Below are the gap between filled and empty levels and defect formation energy for 9 point defects in crystals that contain oxygen. All values come from PBE calculations that I ran in VASP.

| crystal | crystal structure | defect | gap between filled and empty levels (eV) | defect formation energy (eV) |
|---|---|---|---|---|
| HfVO4 | Pmn2_1 | V-on-Hf antisite, cell of 24 atoms | 0.0 | 3.7 |
| ZrTiPb2O6 | P4mm | Pb vacancy, cell of 29 atoms | 0.6 | 4.0 |
| Sr2HfTiO6 | I4/m | Hf-on-Ti antisite, cell of 40 atoms | 2.8 | −1.1 |
| Mg3ZnO4 | P-6m2 | Zn-on-Mg antisite (site 1 of 2), cell of 32 atoms | 1.9 | 2.6 |
| InAgO2 | R-3m | H interstitial, cell of 29 atoms | 0.0 | 0.4 |
| ZnAl4CdO8 | F-43m | Li interstitial, cell of 29 atoms | 0.0 | 2.1 |
| Zr2HfTiO8 | P-42m | Ti-on-Zr antisite, cell of 24 atoms | 2.6 | 1.8 |
| AlFe2BiO6 | R3 | Al vacancy, cell of 39 atoms | 0.3 | 7.0 |
| LuY3O6 | R3 | F interstitial, cell of 31 atoms | 0.0 | −0.7 |

No crystal in the table exceeds the Al vacancy in AlFe2BiO6 in defect formation energy (7.0 eV), and none falls below the Hf-on-Ti antisite in Sr2HfTiO6 (−1.1 eV). Within this table, the gap between filled and empty levels does not follow the defect formation energy in either direction. All defects here are neutral. Their energies refer to atoms exchanged with the pure elements.